Density, volume per atom and effective electron mass of crystals that contain silver

I calculated density, volume per atom and effective electron mass for 12 crystals that contain silver with PBEsol, using VASP. The results are collected in the table below. Unlike the other values, the mean atomic mass follows from the formula alone.

```
crystal	structure	mean atomic mass (u)	density (g/cm³)	volume per atom (Å³)	electron mass (mₑ)
Li3AgC2O6	P1	20.7	3.2	10.744	1.2
Ag2H6SeSO10	P1	24.6	3.6	11.381	0.6
Sc2CuAgS4	P222_1	48.7	3.7	21.655	0.9
ScAgS2	I-42d	54.2	3.9	23.227	0.8
Cs2InAgBrCl5	I4mm	74.6	4.3	28.715	0.2
LiAgS	Pnma	49.0	4.5	18.224	0.3
CsAg2ICl2	P2_1/m	91.1	4.8	31.635	0.4
Na3Ag2F5	R-3m	38.0	4.8	13.113	0.6
SrAgHS	P4/nmm	57.1	5.4	17.731	0.2
Zn3AgSbO6	R-3c	47.4	6.4	12.353	0.3
AlGaAg2O4	P-3m1	47.1	6.8	11.438	0.4
LiAg3O2	Ibam	60.4	7.4	13.632	1.7
```

As a rule, the volume per atom is larger where the mean atomic mass is higher, though not in every case. LiAg3O2 and Sc2CuAgS4 are an exception. LiAg3O2 has the higher mean atomic mass (60.4 u against 48.7 u). Yet its volume per atom is smaller, at 13.632 Å³ against 21.655 Å³.